Below, the density of states near the Fermi level and density of 7 crystals that contain zinc are shown. These values were obtained from vdW-DF-C09 calculations in SIESTA.

```
crystal            DOS within 0.2 eV of the Fermi level (states/eV per atom)  density (g/cm³)
Zn4SnS5 (R-3m)                                                         0.112              5.1
MgZnTe2 (R-3m)                                                         0.231              5.8
MgZnAg2 (Heusler)                                                      0.254              7.8
ZnNiCu2 (P4/mmm)                                                       0.276              9.1
Zn3Ni3Ge2 (Pmm2)                                                       0.402              8.4
ZnCu2WO4 (P4/mmm)                                                      0.469              9.0
TiZnNi2 (Heusler)                                                      0.748              7.9
```

When the crystals are compared, a higher density of states near the Fermi level is usually matched by a higher density. Against this tendency, the density of TiZnNi2 (7.9 g/cm³) is lower than that of ZnNiCu2 (9.1 g/cm³), although TiZnNi2 has a higher density of states near the Fermi level (0.748 states/eV per atom against 0.276 states/eV per atom).